The table below lists band gap, formation energy and lattice parameter a for 17 crystals of space group Fm-3m, calculated with optB88-vdW in SIESTA.

```
crystal    band gap (eV)  formation energy (eV/atom)  a (Å)
SrYPb6               0.0                       -0.37  9.954
Sr2LaNbO6            3.0                       -3.27  8.647
Ba2ZrPbO6            1.7                       -2.94  8.572
Ba2ZrSnO6            3.4                       -3.21  8.415
BaSrZr2O6            3.2                       -3.72  8.396
BaSrHf2O6            3.6                       -3.79  8.330
Ba2TiSnO6            2.4                       -3.01  8.216
Ba2HfTiO6            2.4                       -3.67  8.214
LiScAl6              0.0                       -0.31  8.210
CsLaTa2O6            0.0                       -3.13  8.191
KLaTa2O6             0.0                       -3.24  8.075
TiMoPb2O6            0.0                       -2.33  7.988
BaSrTi2O6            1.8                       -3.60  7.951
NbAlPb2O6            2.6                       -2.57  7.917
Ca2TiMoO6            0.0                       -3.19  7.821
Ir7W                 0.0                       -0.13  7.783
Cu7W                 0.0                        0.34  7.377
```

Cu7W has the highest formation energy here, at 0.34 eV/atom, and BaSrHf2O6 the lowest, at -3.79 eV/atom. Broadly, a higher formation energy comes with a smaller band gap in this table, although the pattern is not strict.

Compare NbAlPb2O6 and KLaTa2O6: formation energy -2.57 eV/atom and -3.24 eV/atom, band gap 2.6 eV and 0.0 eV. Here the crystal with the higher formation energy has the larger band gap, against the trend. Taking the 13 crystals that contain oxygen separately, their mean formation energy comes to -3.21 eV/atom, while the others average -0.12 eV/atom.